## Band gap, electronic permittivity and minimum optical phonon frequency for a set of crystals that contain gallium

Each row holds one of 9 crystals that contain gallium, together with its band gap, electronic permittivity and minimum optical phonon frequency. The values come from PBE calculations run in VASP.

```
crystal     structure  band gap (eV)  electronic relative permittivity  min. optical phonon at Γ (cm⁻¹)
GaPO4             I-4           4.64                             2.442                            129.3
AlGaO3            R3c           3.62                             3.836                            180.9
Sc3GaO6           R-3           4.12                             4.513                            159.7
Al2GaN3        Cmc2_1           3.25                             4.943                            173.7
Ba2TaGaO6      P4/mmm           1.24                             5.142                             77.0
AlGaCu2O4        C2/m           1.26                             5.634                             98.1
ScGaCu2O4        P2/m           1.36                             5.981                             55.1
Sc2AlGaN4         R3m           0.74                             9.087                            105.9
Al3GaAs2P2       Pmm2           1.27                             9.538                             76.9
```

Crystals with a higher minimum optical phonon frequency mostly have a lower electronic permittivity, though not every pair follows this. For Al2GaN3 and GaPO4 the tendency is reversed: minimum optical phonon frequency 173.7 cm⁻¹ against 129.3 cm⁻¹, electronic permittivity 4.943 against 2.442, so Al2GaN3 has the higher minimum optical phonon frequency but the higher electronic permittivity. With minimum optical phonon frequency values of 77.0 cm⁻¹ and 76.9 cm⁻¹, Ba2TaGaO6 and Al3GaAs2P2 are almost alike in this respect. Their electronic permittivity, however, differs clearly, at 5.142 and 9.538.

Usually, PBE underestimates band gaps relative to measured ones.